### A table of shear modulus and formation energy for crystals of space group Pm

What follows is a table of 9 crystals of space group Pm with their shear modulus and formation energy, each value calculated with MACE-MPA-0 in MACE.

| crystal | shear modulus (GPa) | formation energy (eV/atom) |
|---|---|---|
| Mg2Sc2AlGaO8 | 70 | -3.04 |
| PdPt3TeSe3 | 19 | -0.31 |
| TaNbN2 | 98 | -1.00 |
| NiPt7Si5Ge3 | 59 | -0.59 |
| GeSnBiSb3Te8 | 10 | -0.07 |
| MgHg5Se3S3 | 14 | -0.35 |
| GeSn6C | 14 | 0.33 |
| NiCu3Au2Sn2 | 24 | -0.04 |
| Ta3NiSi4 | 63 | -0.37 |

The shear modulus and the formation energy broadly run against each other here, so that a higher shear modulus usually comes with a lower formation energy. NiCu3Au2Sn2 and MgHg5Se3S3 go against the trend. With a shear modulus of 24 GPa, NiCu3Au2Sn2 lies above MgHg5Se3S3 at 14 GPa, while its formation energy is higher, at -0.04 eV/atom against -0.35 eV/atom.

The highest formation energy belongs to GeSn6C and the lowest formation energy belongs to Mg2Sc2AlGaO8, with values of 0.33 eV/atom and -3.04 eV/atom. Averaged over the 3 crystals that contain tin, the formation energy is 0.07 eV/atom, compared with -0.94 eV/atom for the rest.